**Band gap and longitudinal speed of sound across crystals of space group Cc**

For 9 crystals of space group Cc, band gap and longitudinal speed of sound were calculated with PBEsol, using the unnamed code. The results are tabulated below.

```
crystal       band gap (eV)  longitudinal speed of sound (km/s)
CdPbAsP               0.000                                3.58
Al2TeSeS              2.461                                3.71
AlGaTeS2              1.935                                3.76
CuGe2As3              0.000                                4.65
HfGe2N4               1.430                                6.01
HfSiN2O               3.749                                6.14
Sc4Ga2Ge3O15          3.604                                7.24
ZrSiN2O               3.369                                7.38
TiSiN2O               2.513                                7.69
```

- Band gap climbs steadily along the series TiSiN2O 2.513 eV, ZrSiN2O 3.369 eV, HfSiN2O 3.749 eV.
- Crystals with a higher longitudinal speed of sound mostly have a larger band gap as well.
- The tendency does not hold for TiSiN2O and HfSiN2O. Despite a higher longitudinal speed of sound (7.69 km/s against 6.14 km/s), TiSiN2O has a smaller band gap, 2.513 eV against 3.749 eV.
- For the 4 crystals that contain oxygen, the mean band gap comes to 3.309 eV. The other crystals give 1.165 eV.

Not all of these crystals are known to be makeable. Some are purely hypothetical, and these calculations cannot tell which can be made.